The surface energy, ionisation energy and band gap of 8 films with (11-20) faces are shown below. They were computed with the unnamed plane-wave code at the PBE level.

```
crystal,crystal structure,film,surface energy (J/m²),ionisation energy (eV),band gap (eV)
Al4SbAsP2(11-20),R3m,10.1 Å,0.6,5.0,0.46
GeSnTeSe(11-20),R3m,6.4 Å,0.3,4.7,0.55
MnZn4Se5(11-20),R3m,6.1 Å,0.3,5.1,0.64
K2PtC2(11-20),P-3m1,10.4 Å,0.3,2.3,0.66
Zn3CdO4(11-20),P3m1,8.4 Å,0.7,5.8,0.97
InGaZnO4(11-20),R3m,5.0 Å,1.1,5.9,1.12
ZnSe(11-20),wurtzite,6.1 Å,0.3,5.9,2.24
Al2O3(11-20),R-3c,9.6 Å,1.9,6.9,3.24
```

Most crystals with a higher ionisation energy also show a larger band gap. Al4SbAsP2(11-20) and K2PtC2(11-20) are an exception. Al4SbAsP2(11-20) has the higher ionisation energy (5.0 eV against 2.3 eV). Yet its band gap is smaller, at 0.46 eV against 0.66 eV.

The ionisation energy of Al2O3(11-20) is 6.9 eV. This is the highest value in the table. The ionisation energy of K2PtC2(11-20) is the lowest, at 2.3 eV. With an ionisation energy of 5.8 eV, Zn3CdO4(11-20) is close to ZnSe(11-20) at 5.9 eV. Yet the band gap of Zn3CdO4(11-20) is 0.97 eV, against 2.24 eV for ZnSe(11-20).